The 18 crystals that contain indium below are listed with their density and volume per atom, computed by PET-OMat-S in UPET 0.3.1. The column of mean atomic mass is obtained directly from the composition.

| crystal | density (g/cm³) | mean atomic mass (u) | volume per atom (Å³) |
|---|---|---|---|
| InAu2Bi (P-6m2) | 12.0 | 179.4 | 24.86 |
| In2Pt3 (P6_3/mmc) | 13.9 | 163.0 | 19.44 |
| InBi (Immm) | 8.8 | 161.9 | 30.58 |
| RbInTe2 (I4/mcm) | 4.9 | 113.9 | 38.95 |
| In4SbAs3 (I-42m) | 5.3 | 100.7 | 31.30 |
| In4TeSe2S (Cm) | 5.4 | 97.1 | 29.91 |
| Ga5InSb5As (Pmm2) | 5.3 | 95.6 | 29.97 |
| LiIn3 (P6_3/mmc) | 6.0 | 87.8 | 24.23 |
| Ga2In3As5 (C2) | 5.2 | 85.9 | 27.18 |
| Ga3In2As5 (C2) | 5.2 | 81.3 | 26.01 |
| GaInCu2Se4 (I-4) | 5.4 | 78.4 | 23.96 |
| GaIn2As2N (Imm2) | 5.7 | 77.2 | 22.38 |
| In2CdS4 (I-4) | 4.1 | 67.2 | 27.07 |
| AlGa2In3P6 (Pm) | 4.1 | 58.1 | 23.51 |
| Sc4InBP6 (P3m1) | 3.0 | 40.9 | 22.61 |
| In2Si2O7 (C2/m) | 4.8 | 36.2 | 12.42 |
| ScInF6 (R-3) | 3.4 | 34.2 | 16.79 |
| YAl4InN6 (Cm) | 4.4 | 33.0 | 12.39 |

A larger volume per atom mostly goes with a higher mean atomic mass in these crystals. Counter to this, In2CdS4 combines a larger volume per atom than In2Pt3 (27.07 Å³ against 19.44 Å³) with a lower mean atomic mass (67.2 u against 163.0 u).